**Effective hole mass, density and lattice parameter a of crystals of space group Fm-3m that contain chlorine**

The effective hole mass, density and lattice parameter a of 7 crystals of space group Fm-3m that contain chlorine were calculated with PBE in SIESTA and are tabulated below.

| crystal | hole mass (mₑ) | density (g/cm³) | a (Å) |
|---|---|---|---|
| ZrVCl6 | 3.0 | 2.494 | 9.81 |
| LiScAg2Cl6 | 1.4 | 3.361 | 9.83 |
| K2NaAsCl6 | 2.4 | 2.289 | 10.41 |
| K2ScAuCl6 | 0.8 | 3.093 | 10.46 |
| K2YAuCl6 | 0.8 | 3.095 | 10.74 |
| K2AuSbCl6 | 0.3 | 3.248 | 10.76 |
| Cs2AgSbCl6 | 0.4 | 3.664 | 10.87 |

The effective hole mass broadly runs against the lattice parameter a: crystals whose lattice parameter a is larger mostly have a smaller effective hole mass. The tendency does not hold for K2NaAsCl6 and LiScAg2Cl6: the lattice parameter a of K2NaAsCl6 is larger (10.41 Å against 9.83 Å), while its effective hole mass is larger (2.4 mₑ against 1.4 mₑ). The 3 crystals that contain gold have a mean effective hole mass of 0.6 mₑ, the others one of 1.8 mₑ. Volumes obtained with PBE are usually slightly larger than measured ones, which makes the densities slightly too low.